## The work function, surface energy and band gap of films that contain aluminium

Below are calculated work function, surface energy and band gap for 13 films that contain aluminium. The calculations used PBEsol and ran in VASP.

| crystal | crystal structure | film | work function (eV) | surface energy (J/m²) | band gap (eV) |
|---|---|---|---|---|---|
| Al3NiRu(100) | I4mm | 9.2 Å | 4.14 | 2.5 | 0.0 |
| AlFe3Co2(110) | P4/mmm | 3.9 Å | 4.78 | 2.3 | 0.0 |
| Al4Ni3(001) | C2/m | 12.4 Å | 4.79 | 2.3 | 0.0 |
| NbAlCoRu(110) | P4mm | 4.3 Å | 4.64 | 2.1 | 0.0 |
| AlIr(110) | CsCl type | 19.0 Å | 5.08 | 2.0 | 0.0 |
| Al5CoNi4(110) | P4/mmm | 6.0 Å | 4.83 | 1.9 | 0.0 |
| Al3NiPt(11-20) | P3m1 | 6.2 Å | 4.72 | 1.7 | 0.0 |
| AlGaNi2(110) | Heusler | 8.1 Å | 4.81 | 1.6 | 0.0 |
| Al4Cu5Ir(010) | C2/m | 4.0 Å | 4.53 | 1.6 | 0.0 |
| MgAl2Cu(001) | Cmcm | 10.7 Å | 4.24 | 1.6 | 0.0 |
| Al5Cu4Ag(010) | Cm | 8.2 Å | 4.69 | 1.3 | 0.0 |
| AlCu2Ag2(11-20) | R3m | 4.2 Å | 4.53 | 1.3 | 0.0 |
| Al3Cu(010) | R-3m | 4.2 Å | 4.53 | 1.2 | 0.0 |

In this set, the surface energy does not track the work function. The two seem unrelated. The surface energy ranges from 1.2 J/m² for Al3Cu(010) up to 2.5 J/m² for Al3NiRu(100).